Using PBEsol calculations run in VASP, the electron affinity, band gap and ionisation energy were determined for 8 films with (001) faces. The results are shown below. The geometries were taken from an earlier relaxation with PBE.

| crystal | crystal structure | film | electron affinity (eV) | band gap (eV) | ionisation energy (eV) |
|---|---|---|---|---|---|
| BiF3(001) | Pnma | 7.6 Å | 3.372 | 4.360 | 7.7 |
| LaAsO3(001) | P2_1/m | 12.1 Å | 2.456 | 2.640 | 5.1 |
| Si3Ge(001) | Cmcm | 5.9 Å, H-capped | 3.369 | 1.421 | 4.8 |
| GeTe(001) | Pnma | 8.5 Å | 4.096 | 0.584 | 4.7 |
| SiGe4(001) | C2/m | 16.5 Å, H-capped | 3.796 | 0.760 | 4.6 |
| Si(001) | Cmcm | 6.4 Å, H-capped | 3.880 | 0.646 | 4.5 |
| NaBiO2(001) | C2/c | 7.2 Å | 3.148 | 1.285 | 4.4 |
| YN(001) | rock salt | 9.8 Å | 3.049 | 0.202 | 3.3 |

Sorting the crystals by band gap reveals a general tendency for the ionisation energy to be higher where the band gap is larger. A counterexample is provided by NaBiO2(001), whose band gap of 1.285 eV is larger than the 0.584 eV of GeTe(001), while its ionisation energy of 4.4 eV is lower than that of GeTe(001), which is 4.7 eV. At 4.360 eV, the band gap of BiF3(001) is largest among these crystals, and at 0.202 eV, that of YN(001) is smallest.